Computed mean nearest-neighbour distance, minimum direct gap and shear modulus for crystals of two elements

Here we look at 10 crystals of two elements. For each one, GFN1-xTB calculations in tblite gave the mean nearest-neighbour distance, minimum direct gap and shear modulus shown in the table.

```
crystal             mean nearest-neighbour distance (Å)  minimum direct gap (eV)  shear modulus (GPa)
Si5Ge3 (P-43m)                                     2.44                     0.25                 41.2
SiGe2 (Cmcm)                                       2.46                     0.27                 35.8
TiS2 (Fd-3m)                                       2.36                     0.28                 18.6
Si9Sn (I-4m2)                                      2.43                     0.39                 40.2
SiGe3 (Cm)                                         2.48                     0.53                 37.0
ZrSe2 (P2_1/c)                                     2.66                     0.58                 26.2
CuBr (zinc blende)                                 2.52                     2.18                 11.7
CuI (wurtzite)                                     2.68                     2.70                 17.7
GeC (P6_3mc)                                       2.00                     3.02                108.8
GeC7 (P-43m)                                       1.65                     4.48                280.7
```

Among these crystals, CuBr has the lowest shear modulus (11.7 GPa) and GeC7 the highest (280.7 GPa). There is a clear tendency in the table. Crystals whose shear modulus is higher usually have a mean nearest-neighbour distance that is smaller.

TiS2 and SiGe3 break the rule: SiGe3 has a higher shear modulus (37.0 GPa against 18.6 GPa) and still a larger mean nearest-neighbour distance (2.48 Å against 2.36 Å). Mean shear modulus: 100.7 GPa for the 5 crystals that contain germanium, 22.9 GPa for all others.